Elastic constant C44, bulk modulus and elastic constant C13 of crystals of two elements

Below you will find 18 crystals of two elements with their elastic constant C44, bulk modulus and elastic constant C13, all of them computed with SevenNet-0 in SevenNet.

```
crystal  structure  C44 (GPa)  bulk modulus (GPa)  C13 (GPa)
CoRh       WC type      50.52                 138      71.39
NbMo3       P4/mmm      40.57                 239     208.84
Si9Ge          R3m      42.55                  91      56.33
NbAs        I4_1md      37.77                 143     107.99
FePd       WC type      44.77                 125      98.47
Co3Cu         R-3m      15.17                 182     103.66
TiPd        P4/mmm      42.54                 148     143.07
FePt        P4/mmm      81.72                 182     145.20
AlN       wurtzite      98.57                 194     110.49
MoB2      P6_3/mmc      96.51                 309     217.23
Cu7Ir        P-6m2      11.32                 126      66.64
WSi2        P6_222      45.38                 217     207.62
Nb7Pt6        R-3m       7.11                 206     168.11
In2Co3       P-3m1      31.37                 114      85.37
Ta3Nb       P4/mmm       6.25                 192     176.84
Ge7Pb         P3m1       9.23                  39      34.20
Co3Pd2      I4/mmm     108.80                 165     149.84
NiRu5        P-6m2      29.84                 281     260.07
```

- Of all the crystals here, MoB2 has the highest bulk modulus (309 GPa), while Ge7Pb has the lowest (39 GPa).
- As a rule, a higher elastic constant C13 goes with a higher bulk modulus in this table, with some exceptions.
- Compare Co3Pd2 and AlN: the elastic constant C13 is higher for Co3Pd2 (149.84 GPa, against 110.49 GPa), but the bulk modulus is lower (165 GPa, against 194 GPa).